The following table gathers calculated values of the maximum gap near the Fermi level, distance to the site's neighbours and change in volume per atom for 13 point defects in crystals that contain oxygen. All of them come from vdW-DF3-opt2 calculations carried out in Quantum ESPRESSO 7.5.

```
crystal  crystal structure                      defect  max. gap near the Fermi level (eV)  mean distance to neighbours (Å)  change in volume (%)
PbO                 P4/nmm                      25% Ag                                 0.6                            2.139                 -4.48
In2CdO4             spinel                    12.5% Ga                                 0.9                            2.049                 -2.31
SrO              rock salt  Ca-doped, cell of 32 atoms                                 3.3                            2.497                 -1.19
LiTaO3                 R3c   B-doped, cell of 40 atoms                                 3.5                            2.163                 -0.88
SrTiO3              I4/mcm  Cu-doped, cell of 40 atoms                                 1.3                            1.957                 -0.53
AlCuO2            P6_3/mmc   H-doped, cell of 32 atoms                                 1.8                            1.954                  0.39
MgZn2O3               P3m1  Ga-doped, cell of 48 atoms                                 0.8                            1.902                  0.68
CaSnO3                 R-3  Pb-doped, cell of 40 atoms                                 2.5                            2.205                  0.96
LaVO4             I4_1/amd   W-doped, cell of 36 atoms                                 3.1                            1.795                  1.38
AlAgO2            P6_3/mmc  Pb-doped, cell of 32 atoms                                 0.5                            2.306                  1.93
ZnO               wurtzite  Ta-doped, cell of 36 atoms                                 0.6                            1.889                  4.72
Sr2TiO4             I4/mmm  Se-doped, cell of 35 atoms                                 1.5                            2.393                  6.31
YAlO3                 Pnma                     8.33% P                                 3.3                            2.289                  8.83
```

Knowing the change in volume per atom of a crystal here tells us little about its distance to the site's neighbours, since the two do not appear to be related in any clear way. For the 3 crystals that contain aluminium, the change in volume per atom averages 3.72 %. The other crystals in the table average 0.47 %.